## Crystals of space group Fmm2 that contain sulfur: calculated lattice parameter b and band gap

We calculated the lattice parameter b and band gap of 8 crystals of space group Fmm2 that contain sulfur with r2SCAN in GPAW, and the table collects the results.

| crystal | b (Å) | band gap (eV) |
|---|---|---|
| Ga4TeSeS2 | 10.904 | 0.261 |
| Au2HgSnTe2S2 | 8.850 | 0.000 |
| Ag2HgSnTe2S2 | 8.901 | 0.000 |
| ZnAu2GeSe2S2 | 7.991 | 0.000 |
| Na2HgSnTe2S2 | 8.989 | 0.277 |
| Cs4Ge3S3 | 10.385 | 0.000 |
| GaAgHg2Se2S2 | 8.472 | 0.350 |
| In4TeSe2S | 11.616 | 0.149 |

The lattice parameter b hardly separates Ag2HgSnTe2S2 from Na2HgSnTe2S2 (8.901 Å and 8.989 Å), while the band gap does: 0.000 eV for Ag2HgSnTe2S2, 0.277 eV for Na2HgSnTe2S2. The lattice parameter b and the band gap vary here without a clear connection.